## Calculated minimum optical phonon frequency and lattice parameter a of crystals with the hcp structure

Calculations with EAM in LAMMPS give the minimum optical phonon frequency and lattice parameter a of the 6 crystals with the hcp structure listed here.

```
crystal  min. optical phonon at Γ (cm⁻¹)  a (Å)
Re                                   127  2.761
Au                                    47  2.876
Pd                                    80  2.739
Co                                   132  2.519
Ru                                   159  2.705
Pb                                    28  3.489
```

The largest lattice parameter a in the table belongs to Pb (3.489 Å), the smallest to Co (2.519 Å). The minimum optical phonon frequency and the lattice parameter a broadly move in opposite directions: where the minimum optical phonon frequency is higher, the lattice parameter a is mostly smaller. One counterexample is Re, whose minimum optical phonon frequency of 127 cm⁻¹ is higher than that of Pd (80 cm⁻¹), although its lattice parameter a, 2.761 Å, is larger than the 2.739 Å of Pd.